For 12 crystals of two elements we have calculated the formation energies with PBE+D3(BJ), using the unnamed code, and the results are collected in the following table. Unlike the other columns, the mean atomic mass is not calculated but follows from the formula alone.

| crystal | formation energy (eV/atom) | mean atomic mass (u) |
|---|---|---|
| InSb (Cmcm) | -0.02 | 118.3 |
| PbTe (zinc blende) | -0.08 | 167.4 |
| CsH (rock salt) | -0.22 | 67.0 |
| MoPt2 (Immm) | -0.39 | 162.0 |
| TiCo (CsCl type) | -0.42 | 53.4 |
| SnS (Cmcm) | -0.51 | 75.4 |
| NiAl (CsCl type) | -0.69 | 42.8 |
| RhAl (CsCl type) | -1.12 | 64.9 |
| NaCl (zinc blende) | -1.85 | 29.2 |
| BaO (CsCl type) | -2.36 | 76.7 |
| KF (CsCl type) | -2.73 | 29.0 |
| LaF3 (P6_3/mmc) | -4.17 | 49.0 |

Crystals with a higher mean atomic mass tend to have a higher formation energy as well, though the rule is not without exceptions. Compare BaO with TiCo. The mean atomic mass is 76.7 u for BaO and 53.4 u for TiCo, so that of BaO is higher. Even so, the formation energy of BaO, -2.36 eV/atom, is lower than that of TiCo, -0.42 eV/atom. Of all the crystals in the table, InSb has the highest formation energy, -0.02 eV/atom, and LaF3 the lowest, -4.17 eV/atom. The mean atomic mass of SnS (75.4 u) is close to that of BaO (76.7 u). Their formation energy, however, differs clearly, -0.51 eV/atom against -2.36 eV/atom.